# Computed values of maximum gap near the Fermi level and defect formation energy for point defects in crystals that contain oxygen

Calculations with PBEsol, run in Quantum ESPRESSO 7.5, provide the maximum gap near the Fermi level and defect formation energy of the 11 point defects in crystals that contain oxygen listed below.

| crystal | crystal structure | defect | max. gap near the Fermi level (eV) | defect formation energy (eV) |
|---|---|---|---|---|
| Mg3ZnO4 | Pmmm | O vacancy (site 2 of 3), cell of 31 atoms | 2.60 | 5.534 |
| VGaHg4O8 | F222 | Hg vacancy (site 2 of 2), cell of 27 atoms | 0.79 | 3.103 |
| MgZnCd2O4 | P3m1 | O vacancy (next to 4 Cd), cell of 31 atoms | 1.22 | 1.883 |
| ZrHfO4 | P2_1 | Hf-on-Zr antisite, cell of 24 atoms | 4.08 | -0.348 |
| ZrTi3O8 | Cm | Zr-on-Ti antisite (site 2 of 3), cell of 36 atoms | 2.44 | -0.966 |
| LiTaO3 | R3c | Ta-on-Li antisite, cell of 40 atoms | 2.70 | 3.790 |
| Ga2CdSnO6 | P-3m1 | O vacancy (next to 3 Sn), cell of 29 atoms | 0.34 | 3.634 |
| Mg4ZnO5 | R-3m | Mg-on-Zn antisite, cell of 40 atoms | 3.61 | -2.880 |
| LiLa4AuO8 | Cmmm | H interstitial, cell of 29 atoms | 1.02 | 0.478 |
| Si3GeO8 | Cmmm | Ge-on-Si antisite (site 1 of 2), cell of 24 atoms | 3.73 | 3.343 |
| NaAl3H6Se2O14 | R-3m | Se interstitial, cell of 27 atoms | 2.04 | 3.004 |

Knowing the defect formation energy of a crystal in the table gives little indication of its maximum gap near the Fermi level. Of all the entries, the Hf-on-Zr antisite in ZrHfO4 shows the largest maximum gap near the Fermi level (4.08 eV) and the O vacancy in Ga2CdSnO6 the smallest (0.34 eV).

Defect energies are for neutral defects, with atoms exchanged with the pure elements.